## Films that contain lanthanum: calculated mean nearest-neighbour distance and work function

This section collects the mean nearest-neighbour distance and work function of 9 films that contain lanthanum. Every value was obtained from PBE calculations carried out in SIESTA 5.4.2.

| crystal | crystal structure | film | mean nearest-neighbour distance (Å) | work function (eV) |
|---|---|---|---|---|
| SrLaI4(001) | – | 9 Å, I at the surface | 3.29 | 2.105 |
| LaAu(110) | – | 10 Å, La at the surface | 3.13 | 2.155 |
| LaScAu2(110) | – | 10 Å, Sc at the surface | 2.93 | 3.082 |
| Sr3La3Se2I10(001) | – | 9 Å, Se at the surface | 3.18 | 3.193 |
| LaPd2Ge2(100) | I4/mmm | 8.8 Å | 2.65 | 3.753 |
| CaLaNi4Si4(100) | – | 8 Å, Ca at the surface | 2.41 | 3.767 |
| LaIrSi3(100) | I4mm | 4.3 Å | 2.55 | 3.932 |
| Sr3La3P2I10(001) | – | 9 Å, P at the surface | 3.09 | 3.954 |
| LaYNi4Si4(100) | – | 8 Å, Y at the surface | 2.41 | 4.026 |

Comparing LaIrSi3(100) with Sr3La3P2I10(001) is instructive here: their work function differs only slightly, 3.932 eV against 3.954 eV, while their mean nearest-neighbour distance is clearly different, 2.55 Å against 3.09 Å. In these crystals, a larger work function generally goes along with a smaller mean nearest-neighbour distance. A counterexample is provided by Sr3La3P2I10(001), whose work function of 3.954 eV is larger than the 3.753 eV of LaPd2Ge2(100), while its mean nearest-neighbour distance of 3.09 Å is larger than that of LaPd2Ge2(100), which is 2.65 Å.